Films that contain silicon, calculated minimum direct gap, electron affinity and ionisation energy

The table lists minimum direct gap, electron affinity and ionisation energy for 10 films that contain silicon, calculated with HSE06@PBE in GPAW. Geometries come from a prior relaxation with PBE.

| crystal | crystal structure | film | minimum direct gap (eV) | electron affinity (eV) | ionisation energy (eV) |
|---|---|---|---|---|---|
| Mg2SiSnN4(100) | I-4 | 4.7 Å | 1.7 | 3.5 | 5.20 |
| Si2Sn(010) | Imm2 | 18.6 Å, H-capped | 1.1 | 3.7 | 4.71 |
| SiGe(11-20) | P3m1 | 5.9 Å, H-capped | 2.1 | 3.0 | 5.14 |
| MgSiAs2(010) | Pna2_1 | 4.2 Å | 2.1 | 3.9 | 5.97 |
| SiC(10-10) | P6_3mc | 8.1 Å, H-capped | 3.8 | 1.9 | 5.63 |
| MgSiN2(010) | Pna2_1 | 13.0 Å | 4.5 | 2.2 | 6.42 |
| Si2Ge(001) | C2/c | 12.9 Å, H-capped | 1.4 | 3.5 | 4.78 |
| In2Si2O7(110) | C2/m | 5.2 Å | 3.8 | 4.9 | 8.62 |
| SiO2(001) | rutile | 4.0 Å | 4.1 | 4.6 | 8.42 |
| SiGeN2O(001) | P2_1 | 9.7 Å | 4.2 | 3.5 | 7.42 |

In most cases a crystal with a larger minimum direct gap also has a higher ionisation energy. MgSiN2(010) is an exception: its minimum direct gap is larger than that of In2Si2O7(110) (4.5 eV against 3.8 eV), yet its ionisation energy is lower (6.42 eV against 8.62 eV).